Calculated band gaps across crystals with the rock-salt structure

Here are 10 crystals with the rock-salt structure with their band gaps. None of these numbers were measured. They come from PBE calculations run in Elk 10.4.9. These calculations start from structures that were already relaxed with r2SCAN. One column needs no calculation. The mean atomic mass comes straight from the formula. With PBE, calculated band gaps usually come out below the measured ones.

\begin{tabular}{lrr}
\hline
crystal & mean atomic mass (u) & band gap (eV) \\
\hline
CuBi & 136.3 & 0.00 \\
LaAs & 106.9 & 0.00 \\
InN & 64.4 & 0.00 \\
ScN & 29.5 & 0.00 \\
SiC & 20.0 & 0.00 \\
AgCl & 71.7 & 0.91 \\
SrTe & 107.6 & 1.78 \\
MgS & 28.2 & 2.79 \\
CaO & 28.0 & 3.66 \\
CsCl & 84.2 & 4.93 \\
\hline
\end{tabular}

Does the band gap follow the mean atomic mass here? Not in any clear way.